Table of volume per atom and density for crystals of three elements

This table collects calculated volume per atom and density for 16 crystals of three elements. The method throughout is MACE-MPA-0, and the program is MACE 0.3.16. Unlike the other columns, the mean atomic mass was not calculated but simply taken from the formula.

```
crystal   structure  volume per atom (Å³)  density (g/cm³)  mean atomic mass (u)
HfSi2O6        C222                  17.1             3.57                 36.74
VMoN         I4_1md                  11.2             7.94                 53.63
Ru3PbO8        C2/m                  11.9             7.39                 53.20
Al7BN8           Cm                  10.0             3.24                 19.48
Ti2AlPt      P4/mmm                  16.0             8.23                 79.45
LiInS2         P3m1                  23.7             3.25                 46.47
MgCdO2           Pm                  14.5             4.82                 42.18
Co2NiPt        P3m1                  12.5            12.34                 92.91
Zr3SnO8        Immm                  13.2             5.45                 43.36
CsSnP        P4/nmm                  44.2             3.54                 94.20
Y2Al5In      I4/mmm                  20.3             4.36                 53.44
Ge4Sn3C         R3m                  24.2             5.66                 82.33
Hf5GaSn3   P6_3/mcm                  20.8            11.71                146.48
TiCrN2       P4/nmm                   9.1             5.83                 31.97
Nb3AlN4       Pm-3m                  10.7             7.02                 45.22
Mg5CdO6        C2/m                  10.4             4.40                 27.49
```

The volume per atom and the mean atomic mass tend to go together here. Where the volume per atom is larger, the mean atomic mass is mostly higher as well. One exception is HfSi2O6. Its volume per atom is larger than that of VMoN (17.1 Å³ against 11.2 Å³), yet its mean atomic mass is lower (36.74 u against 53.63 u). Among these crystals the volume per atom is largest for CsSnP and smallest for TiCrN2, with values of 44.2 Å³ and 9.1 Å³.